Crystals that contain gallium: density of states near the Fermi level and Fermi velocity

This table brings together 10 crystals that contain gallium and reports their density of states near the Fermi level and Fermi velocity, which we compute with r2SCAN+rVV10 in VASP 6.6.1. All calculations start from structures that PBEsol had already relaxed. Unlike the other columns, the mean atomic mass needs no calculation, since the formula fixes it.

| crystal | structure | DOS within 0.2 eV of the Fermi level (states/eV per atom) | mean atomic mass (u) | mean Fermi velocity (×10⁵ m/s) |
|---|---|---|---|---|
| TiGa3 | I4/mmm | 0.327 | 64.26 | 6.1 |
| GaCuSeS | P3m1 | 0.185 | 61.08 | 2.3 |
| GaAgTeSe | Cm | 0.378 | 96.04 | 7.1 |
| ScGaP2 | R-3m | 0.224 | 44.16 | 5.0 |
| ZrGa3 | I4/mmm | 0.258 | 75.10 | 7.9 |
| GaCu | CsCl type | 0.331 | 66.63 | 10.7 |
| LiGa2Ir | Heusler | 0.352 | 84.65 | 8.7 |
| GaCu2Ag | F-43m | 0.255 | 76.17 | 12.7 |
| GaPt3 | Cu3Au type | 0.608 | 163.74 | 3.7 |
| Ga2IrRu | Heusler | 0.264 | 108.18 | 8.9 |

At the top of the range in density of states near the Fermi level stands GaPt3 with 0.608 states/eV per atom. At the bottom stands GaCuSeS with 0.185 states/eV per atom. A higher mean atomic mass usually goes with a higher density of states near the Fermi level, although the trend is not strict. One exception involves GaCu2Ag and TiGa3. Although GaCu2Ag has the higher mean atomic mass, with 76.17 u against 64.26 u, its density of states near the Fermi level of 0.255 states/eV per atom is lower than that of TiGa3, 0.327 states/eV per atom.